Using VASP with LAK, I obtained lattice parameter c and volume per atom for 10 crystals of space group R32 that contain oxygen. These are listed in the table.

| crystal | c (Å) | volume per atom (Å³) |
|---|---|---|
| LuYAl2O6 | 12.667 | 10.2 |
| SrTiBi2O6 | 15.728 | 16.9 |
| BaZrAl2O6 | 13.268 | 11.1 |
| SrSc2TiO6 | 14.281 | 13.0 |
| SrTiGa2O6 | 13.463 | 11.3 |
| LaLuAl2O6 | 12.960 | 10.7 |
| SrTiAl2O6 | 13.035 | 10.3 |
| LaYAl2O6 | 13.002 | 10.8 |
| LaScAl2O6 | 12.970 | 10.5 |
| ZrAl2PbO6 | 13.057 | 10.7 |

- I find the largest volume per atom for SrTiBi2O6 (16.9 Å³) and the smallest for LuYAl2O6 (10.2 Å³).
- The volume per atom and the lattice parameter c tend to rise together: a larger volume per atom usually comes with a larger lattice parameter c.
- LaLuAl2O6 and SrTiAl2O6 are an exception. LaLuAl2O6 has the larger volume per atom (10.7 Å³ against 10.3 Å³). Yet its lattice parameter c is smaller, at 12.960 Å against 13.035 Å.
- Averaged over the 7 crystals that contain aluminium, the volume per atom is 10.6 Å³, against 13.7 Å³ for the remaining ones.